For 8 crystals of space group Pm-3n we list here the Debye temperature, density of states near the Fermi level, Young's modulus and bulk modulus, which were obtained from calculations with PBEsol, carried out in the unnamed plane-wave code.

```
crystal  elastic Debye temperature (K)  DOS within 0.2 eV of the Fermi level (states/eV per atom)  Young's modulus (GPa)  bulk modulus (GPa)
AlW3                             414.5                                                        0.4                  383.7               268.5
V3Ni                             548.5                                                        1.5                  268.8               218.5
Ta3Pt                            307.2                                                        1.2                  266.9               242.5
Ta3Pd                            313.4                                                        1.1                  244.6               223.6
Nb3Si                            447.4                                                        1.3                  236.7               195.8
V3Cu                             484.9                                                        1.6                  215.6               198.0
TiMo3                            375.2                                                        0.9                  190.7               230.7
AgMo3                            339.8                                                        0.8                  185.4               246.2
```

Among these crystals the density of states near the Fermi level is highest for V3Cu, at 1.6 states/eV per atom, and lowest for AlW3, at 0.4 states/eV per atom. The density of states near the Fermi level and the bulk modulus tend to run in opposite directions: where the density of states near the Fermi level is higher, the bulk modulus is mostly lower. The tendency does not hold everywhere. Compared with Nb3Si, V3Ni has the higher density of states near the Fermi level (1.5 states/eV per atom against 1.3 states/eV per atom) but a bulk modulus that is higher, 218.5 GPa against 195.8 GPa.